The table below lists the calculated ionisation energy, mean nearest-neighbour distance and minimum direct gap of 9 films with (111) faces that contain fluorine. All values were obtained with PBEsol in VASP.

| crystal | crystal structure | film | ionisation energy (eV) | mean nearest-neighbour distance (Å) | minimum direct gap (eV) |
|---|---|---|---|---|---|
| SrF2(111) | fluorite | 13.3 Å | 7.7 | 2.48 | 6.565 |
| PbF2(111) | fluorite | 10.2 Å | 6.6 | 2.48 | 4.223 |
| Ca3Br2F4(111) | – | 9 Å, Br at the surface | 7.5 | 2.45 | 4.332 |
| Ca3Cl2F4(111) | – | 9 Å, Cl at the surface | 8.5 | 2.42 | 5.607 |
| SnF2(111) | fluorite | 10.0 Å | 5.7 | 2.39 | 3.139 |
| CaF2(111) | – | 9 Å, F at the surface | 8.0 | 2.33 | 6.960 |
| Ge4F(111) | – | 13 Å, H-capped, F at the surface | 7.0 | 2.17 | 0.162 |
| Si4F(111) | – | 13 Å, H-capped, F at the surface | 6.6 | 2.06 | 1.407 |
| Si3F(111) | – | 9 Å, H-capped, F at the surface | 6.6 | 1.98 | 1.260 |

Among these crystals, CaF2(111) has the largest minimum direct gap at 6.960 eV, while Ge4F(111) has the smallest at 0.162 eV. The ionisation energy and the minimum direct gap largely move together, so a higher ionisation energy mostly comes with a larger minimum direct gap. Compare Ge4F(111) with SnF2(111). The ionisation energy is higher for Ge4F(111) (7.0 eV against 5.7 eV), but the minimum direct gap of Ge4F(111) is smaller (0.162 eV against 3.139 eV).